Elastic constant C33 and volume per atom for a set of crystals of three elements

All values in the table below are results of calculations with PET-OMat-S in UPET 0.3.1. They give the elastic constant C33 and volume per atom of 20 crystals of three elements.

| crystal | structure | C33 (GPa) | volume per atom (Å³) |
|---|---|---|---|
| HfSi5N8 | I-4 | 271.9 | 10.7 |
| ZrVHg | I4mm | 136.9 | 19.1 |
| CdRuP2 | R3m | 97.3 | 21.2 |
| Ba3SeS2 | P-3m1 | 62.5 | 34.9 |
| NiCuMo | P3m1 | 308.2 | 13.0 |
| CuAgRh | P3m1 | 235.8 | 14.6 |
| Hf7CN6 | R-3m | 406.0 | 11.8 |
| Al2FeNi5 | I4/mmm | 225.6 | 11.4 |
| Co2NiIr | R-3m | 375.0 | 12.1 |
| Y2AsN | P3m1 | 128.2 | 24.8 |
| Hf3Ta2Si | P6_3/mmc | 210.4 | 20.1 |
| ZrMo2N3 | P6_322 | 624.1 | 10.8 |
| Al2Ni7Sn2 | P-6m2 | 261.0 | 13.5 |
| SiC5N8 | R-3m | 340.8 | 6.9 |
| LiInTe2 | P3m1 | 43.8 | 30.7 |
| TiCr4C5 | R-3m | 457.2 | 8.8 |
| Lu3InN4 | P4/mmm | 311.2 | 13.4 |
| CrCdSe2 | R3m | 65.2 | 27.0 |
| FeNiMo | P3m1 | 333.2 | 12.9 |
| GaAuS2 | P-3m1 | 125.0 | 18.4 |

A higher elastic constant C33 goes, as a rule, with a smaller volume per atom. An exception is Lu3InN4 compared with Al2FeNi5. Although Lu3InN4 has the higher elastic constant C33, 311.2 GPa against 225.6 GPa, its volume per atom of 13.4 Å³ is larger than the 11.4 Å³ of Al2FeNi5. A further exception is Co2NiIr, whose elastic constant C33 of 375.0 GPa is higher than the 271.9 GPa of HfSi5N8, while its volume per atom of 12.1 Å³ is larger than that of HfSi5N8 (10.7 Å³). The mean elastic constant C33 is 421.8 GPa over the 3 crystals that contain molybdenum and 220.8 GPa over the remaining ones.